We calculated the change in volume per atom, distance to the site's neighbours and density of states near the Fermi level for 11 point defects in crystals that contain germanium with PBE in GPAW 26.7.0, and the results are listed below.

\begin{tabular}{lrrrrr}
\hline
crystal & crystal structure & defect & change in volume (\%) & mean distance to neighbours (Å) & DOS within 0.4 eV of the Fermi level (states/eV per atom) \\
\hline
BaTiGe & P4/nmm & 12.5\% In, −1.6\% biaxial strain in the (001) plane & 0.15 & 2.87 & 1.27 \\
MoSiGe & I4mm & 20\% Cu & -0.62 & 2.66 & 0.43 \\
Zr2SiGe & P2\_1/m & 6.25\% Nb & -0.82 & 2.80 & 0.33 \\
W3MoSi7Ge & Amm2 & Hf-doped, cell of 24 atoms & 2.13 & 2.69 & 0.22 \\
Si2GeC & P-4m2 & 12.5\% Ga & 0.32 & 2.13 & 0.16 \\
CaBe2Ge2 & P4/nmm & Pb-doped, cell of 30 atoms & 2.94 & 2.58 & 0.15 \\
Si3Ge4Sn & P3m1 & Sb-doped, cell of 32 atoms & 0.21 & 2.65 & 0.14 \\
CaAl2Ge2 & P-3m1 & Ga-doped, cell of 30 atoms & 0.18 & 2.60 & 0.13 \\
Si4GeC3 & Amm2 & 16.7\% B & 2.56 & 2.01 & 0.11 \\
Si3Ge2Sn & P3m1 & B-doped, cell of 24 atoms & -4.18 & 2.21 & 0.09 \\
SiGeC & C2/m & 8.33\% Ga & 0.26 & 2.04 & 0.09 \\
\hline
\end{tabular}

There is a tendency here: a larger distance to the site's neighbours usually goes along with a higher density of states near the Fermi level. Here is one case that does not fit: the distance to the site's neighbours is 2.60 Å for Ga-doped CaAl2Ge2 and 2.13 Å for Si2GeC with 12.5% Ga, while the density of states near the Fermi level is 0.13 states/eV per atom for Ga-doped CaAl2Ge2 and 0.16 states/eV per atom for Si2GeC with 12.5% Ga, so Ga-doped CaAl2Ge2 has the lower density of states near the Fermi level of the two. If you take only the 8 crystals that contain silicon, their density of states near the Fermi level averages 0.20 states/eV per atom, compared with 0.52 states/eV per atom for the rest.